Calculated volume per atom and density of crystals that contain aluminium

Calculations with GPAW 26.7.0 at the WC level have now been completed for 8 crystals that contain aluminium, and the table gives their volume per atom and density. Mean atomic masses were taken from the formulas, not from the calculations.

```
crystal	volume per atom (Å³)	mean atomic mass (u)	density (g/cm³)
AlGa4As5 (I-4)	23.01	68.0	4.91
AlGaSe3 (R32)	20.93	66.7	5.29
Al2CdS4 (spinel)	19.25	42.1	3.63
AlSi2 (R-3m)	17.37	27.7	2.65
TaAl5 (R32)	16.08	52.6	5.43
Al2Fe (I4/mmm)	12.58	36.6	4.83
MgAlGaO4 (Imma)	10.11	26.4	4.34
ZnAlGaO4 (Imma)	10.03	32.3	5.34
```

Where the volume per atom is larger, the mean atomic mass is usually higher too. For AlSi2 and Al2Fe, things go the other way: AlSi2 leads in volume per atom with 17.37 Å³ against 12.58 Å³, but its mean atomic mass is lower, at 27.7 u compared with 36.6 u. At 23.01 Å³, the volume per atom of AlGa4As5 is the largest in the set, while ZnAlGaO4 comes lowest with 10.03 Å³.